Listed below are 11 crystals of space group P-6m2 that contain nitrogen together with their phonon-limited resistivity at 300 K and elastic constant C13, as calculated in the unnamed plane-wave code at the r2SCAN level.

```
crystal,resistivity from phonons at 300 K (μΩ cm),C13 (GPa)
NbMo2CN2,15,174.0
VWN2,17,190.6
NbW2CN2,17,190.9
Nb2VCN2,19,121.3
ZrHfN2,20,123.6
Ta2NbCN2,24,127.9
Mo2AsN,31,196.0
HfNbN2,35,148.8
TiNb2N3,59,118.3
ZrMoN2,74,211.5
TiMoN2,95,137.0
```

We find no clear pattern linking the phonon-limited resistivity at 300 K to the elastic constant C13 in this set. The highest elastic constant C13 in the table belongs to ZrMoN2, at 211.5 GPa, and the lowest to TiNb2N3, at 118.3 GPa. The 4 crystals that contain molybdenum have a mean elastic constant C13 of 179.6 GPa, the others a mean of 145.9 GPa.